Below are the density, mean nearest-neighbour distance and lattice thermal conductivity at 300 K of 15 crystals of three elements. All values come from PET-OMat-S calculations run in UPET.

| crystal | density (g/cm³) | mean nearest-neighbour distance (Å) | lattice thermal conductivity at 300 K (W/(m K)) |
|---|---|---|---|
| Al2In3Sb5 (I-4m2) | 4.9 | 2.79 | 8.60 |
| Cd4Te3Se (P-43m) | 5.5 | 2.78 | 4.11 |
| CaCd2P2 (P-3m1) | 4.8 | 2.71 | 2.58 |
| HfNiSn (half-Heusler) | 10.4 | 2.64 | 16.33 |
| TiPdGe (half-Heusler) | 7.1 | 2.58 | 23.18 |
| Al2In3P5 (I-4m2) | 3.8 | 2.48 | 24.74 |
| Zn3TeS2 (I-4m2) | 4.6 | 2.43 | 9.03 |
| Ga3AsP2 (I-4m2) | 4.4 | 2.41 | 32.97 |
| MgAl2C2 (P-3m1) | 2.9 | 2.11 | 17.59 |
| B3SbAs2 (P3m1) | 5.4 | 2.11 | 276.88 |
| AlB3P4 (P-43m) | 2.7 | 2.06 | 85.69 |
| YAlN2 (P3m1) | 4.2 | 2.01 | 14.72 |
| InAlN2 (P3m1) | 5.3 | 1.97 | 77.92 |
| B4P3N (P-43m) | 3.0 | 1.80 | 113.36 |
| Mg2SiO4 (spinel) | 3.5 | 1.80 | 26.94 |

Crystals with a larger mean nearest-neighbour distance mostly have a lower lattice thermal conductivity at 300 K, though not in every case. Against this trend, B3SbAs2 has a larger mean nearest-neighbour distance than Mg2SiO4 (2.11 Å and 1.80 Å), but its lattice thermal conductivity at 300 K of 276.88 W/(m K) is higher than the 26.94 W/(m K) of Mg2SiO4. One more exception appears for Al2In3P5 and YAlN2. Even though Al2In3P5 has the larger mean nearest-neighbour distance, 2.48 Å versus 2.01 Å for YAlN2, the lattice thermal conductivity at 300 K of Al2In3P5 is higher, with 24.74 W/(m K) versus 14.72 W/(m K). Taking the 3 crystals that contain boron separately, their mean lattice thermal conductivity at 300 K is 158.64 W/(m K), and that of the others 21.56 W/(m K).